Density of states near the Fermi level and distance to the site's neighbours of point defects in crystals that contain tantalum

For 13 point defects in crystals that contain tantalum, the table gives the density of states near the Fermi level and distance to the site's neighbours that PBE calculations in CP2K 2026.2 yield.

| crystal | crystal structure | defect | DOS within 0.4 eV of the Fermi level (states/eV per atom) | mean distance to neighbours (Å) |
|---|---|---|---|---|
| ScTaMo4 | F-43m | Zr-doped, cell of 24 atoms | 0.579 | 3.15 |
| HfTaSe4 | – | 6.25% Bi, sheet | 0.375 | 2.99 |
| Ta | bcc | 12.5% Zr | 1.411 | 2.89 |
| TaMoSe4 | – | 16.7% Bi, sheet | 0.427 | 2.86 |
| TaWMo2 | P2/m | 25% Zr | 0.524 | 2.81 |
| TaSe2 | – | 12.5% Cl, sheet | 0.469 | 2.62 |
| Hf3Ta2C5 | Immm | 20% B | 0.217 | 2.30 |
| Ta4NbC5 | R-3m | 25% Hf | 0.288 | 2.29 |
| TaMoN2 | P3m1 | 25% C | 0.350 | 2.23 |
| Ti2Ta3C5 | C2/m | 11.1% Nb | 0.301 | 2.23 |
| TaVN2 | P-6 | 16.7% Nb | 0.240 | 2.17 |
| TiTaNb2N4 | P3m1 | 6.25% C, +1.5% biaxial strain in the (0001) plane | 0.319 | 2.16 |
| Ba2TiTaO6 | P4/mmm | 16.7% N | 0.000 | 2.08 |

The density of states near the Fermi level and the distance to the site's neighbours tend to rise together: a higher density of states near the Fermi level usually comes with a larger distance to the site's neighbours. TiTaNb2N4 with 6.25% C runs against this tendency: its density of states near the Fermi level is higher than that of Hf3Ta2C5 with 20% B (0.319 states/eV per atom against 0.217 states/eV per atom), yet its distance to the site's neighbours is smaller (2.16 Å against 2.30 Å). Of all entries, Zr-doped ScTaMo4 has the largest distance to the site's neighbours, at 3.15 Å, and Ba2TiTaO6 with 16.7% N the smallest distance to the site's neighbours, at 2.08 Å.